# Crystals of space group P-4m2: density, lattice parameter c and volume per atom

The density, lattice parameter c and volume per atom given here for 8 crystals of space group P-4m2 are results of PBEsol+SOC calculations carried out with VASP. Values of the mean atomic mass derive from the formula rather than from the calculations.

| crystal | density (g/cm³) | mean atomic mass (u) | c (Å) | volume per atom (Å³) |
|---|---|---|---|---|
| SiGe3 | 4.583 | 61.49 | 5.6250 | 22.3 |
| Al2SbAs | 4.000 | 62.66 | 5.9295 | 26.0 |
| Ge3Sn | 5.386 | 84.15 | 5.9316 | 25.9 |
| MgZnTe2 | 4.670 | 86.22 | 6.3260 | 30.7 |
| Ge3Pb | 6.442 | 106.27 | 6.1023 | 27.4 |
| ZnCdTe2 | 5.798 | 108.25 | 6.3234 | 31.0 |
| HgZnTe2 | 6.966 | 130.29 | 6.3103 | 31.1 |
| ZnPbTe2 | 6.079 | 131.94 | 7.1502 | 36.0 |

The largest lattice parameter c in the table is found for ZnPbTe2 (7.1502 Å), the smallest for SiGe3 (5.6250 Å). The volume per atom mostly increases along with the lattice parameter c. An exception is MgZnTe2: its lattice parameter c is larger than that of HgZnTe2 (6.3260 Å against 6.3103 Å), yet its volume per atom is smaller (30.7 Å³ against 31.1 Å³).